The table below contains 13 crystals that contain lutetium, together with their linear thermal expansion coefficient at 300 K, entropy at 298 K and volume per atom as calculated in UPET 0.3.1 with PET-OMAD-S.

```
crystal                linear thermal expansion at 300 K (×10⁻⁶/K)  entropy at 298 K (J/(K·mol of atoms))  volume per atom (Å³)
LuTlSe2 (R-3m)                                                  12                                   49.5                  26.7
LuHg (CsCl type)                                                17                                   53.8                  23.1
LuTi3N4 (Pm-3m)                                                  6                                   17.6                  10.1
LuPt3 (Cu3Au type)                                              10                                   42.7                  16.4
LuBi2BrO4 (P4/mmm)                                              18                                   28.7                  16.9
LuCu2Si2 (I4/mmm)                                               10                                   31.0                  14.8
LuYNi2Sb2 (P-4m2)                                               12                                   35.8                  20.2
LuNiSb (half-Heusler)                                           11                                   37.4                  19.9
Lu3TiH8 (Pm-3m)                                                  8                                   13.1                   9.2
LuCo3B2 (P6/mmm)                                                10                                   24.2                  10.2
RbLuS2 (R-3m)                                                   19                                   38.3                  25.4
LuOF (R-3m)                                                     11                                   24.6                  12.7
LuVO4 (I4_1/amd)                                                 1                                   22.5                  12.9
```

The volume per atom broadly follows the entropy at 298 K: where the entropy at 298 K is higher, the volume per atom is mostly larger too. The tendency does not hold for every pair. For LuPt3, the entropy at 298 K is higher than for LuYNi2Sb2 (42.7 J/(K·mol of atoms) and 35.8 J/(K·mol of atoms)), but the volume per atom is smaller (16.4 Å³ and 20.2 Å³). The volume per atom ranges from 9.2 Å³ for Lu3TiH8 to 26.7 Å³ for LuTlSe2.